Computed formation energy and mean nearest-neighbour distance for crystals that contain aluminium

For 21 crystals that contain aluminium, we calculated formation energy and mean nearest-neighbour distance with PET-OMat-S in UPET 0.3.1. The results are in the table.

| crystal | formation energy (eV/atom) | mean nearest-neighbour distance (Å) |
|---|---|---|
| Al3GaIn4N8 (Cm) | −0.511 | 1.99 |
| AlGaIn2N4 (I-4) | −0.450 | 1.99 |
| AlInAs2N4 (P-4m2) | 0.262 | 2.07 |
| AlIn7N8 (P-42m) | −0.129 | 2.10 |
| MgAl2C2 (P-3m1) | −0.111 | 2.11 |
| Al3AsP2 (Cm) | −0.574 | 2.40 |
| Al3Ga3In2As8 (C2) | −0.344 | 2.50 |
| Mn3Al (I4/mmm) | −0.162 | 2.56 |
| LiAlSi (half-Heusler) | −0.222 | 2.57 |
| Al3CuRu (I4mm) | −0.429 | 2.58 |
| Ti4Al3Si4Ge (C2) | −0.418 | 2.59 |
| AlGaAg (R-3m) | 0.012 | 2.64 |
| AlAs (NiAs type) | −0.204 | 2.65 |
| Al3GaIn2Sb5As (Cm) | −0.155 | 2.66 |
| Ce2Al2SiGe (Imm2) | −0.593 | 2.69 |
| Al2Mo (I4/mmm) | −0.122 | 2.69 |
| AlGaIn2Se4 (I222) | −0.355 | 2.70 |
| TiAl2 (Cmmm) | −0.441 | 2.73 |
| Ti5Al10Ru (P4mm) | −0.432 | 2.75 |
| ZrHfAlFe (F-43m) | 0.020 | 2.81 |
| Mg14ZnAl (Amm2) | 0.001 | 3.08 |

AlInAs2N4 has the highest formation energy, at 0.262 eV/atom. Ce2Al2SiGe has the lowest formation energy, at −0.593 eV/atom. There is no clear trend between mean nearest-neighbour distance and formation energy among these crystals. With 2.07 Å and 2.11 Å, AlInAs2N4 and MgAl2C2 are nearly equal in mean nearest-neighbour distance. Their formation energy is not: 0.262 eV/atom versus −0.111 eV/atom. The 3 crystals that contain titanium have a mean formation energy of −0.430 eV/atom. For the others, the mean is −0.226 eV/atom.